Here we look at 15 crystals of four elements. For each one, the table gives the elastic constant C11, minimum optical phonon frequency, density and volume per atom, calculated with SevenNet-0+D3(BJ) using SevenNet.

```
crystal     structure  C11 (GPa)  min. optical phonon at Γ (cm⁻¹)  density (g/cm³)  volume per atom (Å³)
BiSbTe2Se         R3m      60.14                               39             7.15                  30.9
Al4TeSeS2        P3m1      51.34                               23             3.28                  24.0
Al4TeSeS2         R3m      52.03                               24             3.28                  23.9
Al4GaSb2P3        R3m     103.06                               30             3.68                  23.2
Zr2TiVS8        P-3m1     116.12                               22             3.84                  19.4
Ba3ZrHf2O9      P-3m1     291.77                               85             7.52                  14.8
Sr2TaInO6      P4/mmm     315.60                              −94             6.78                  13.9
Y6ScInN8         R-3m     274.17                               50             6.03                  13.9
NaHf2BiO6      P4/mmm     308.21                             −162             8.35                  13.6
NaSn2BiO6      P4/mmm     282.11                             −145             7.05                  13.3
La2TiInO6         R-3     207.27                               27             6.70                  13.3
Cd4SiSnO8       F-43m     188.26                               59             6.58                  13.1
LaGa2BiO6          R3     259.13                              103             8.05                  12.0
ScGa6InN8        R-3m     341.20                               42             7.06                  10.1
Mg2SiGeO6          R3     368.62                              231             4.35                   9.4
```

Crystals with a higher elastic constant C11 mostly have a smaller volume per atom. The trend is not followed by Ba3ZrHf2O9 and Cd4SiSnO8. The elastic constant C11 of Ba3ZrHf2O9 is higher (291.77 GPa, against 188.26 GPa for Cd4SiSnO8), while the volume per atom of Ba3ZrHf2O9, at 14.8 Å³, is larger than the 13.1 Å³ of Cd4SiSnO8. Likewise, Sr2TaInO6 has a higher elastic constant C11 than LaGa2BiO6 (315.60 GPa and 259.13 GPa), and still its volume per atom (13.9 Å³) is larger than that of LaGa2BiO6 (12.0 Å³). The highest elastic constant C11 belongs to Mg2SiGeO6 (368.62 GPa), and the lowest to Al4TeSeS2 (P3m1) (51.34 GPa). The 3 crystals that contain selenium have a mean elastic constant C11 of 54.50 GPa. For the others, the mean is 254.63 GPa. When reading the phonon frequencies, keep one rule in mind. Negative values are really imaginary frequencies, and their presence shows that the structure is not stable in this form.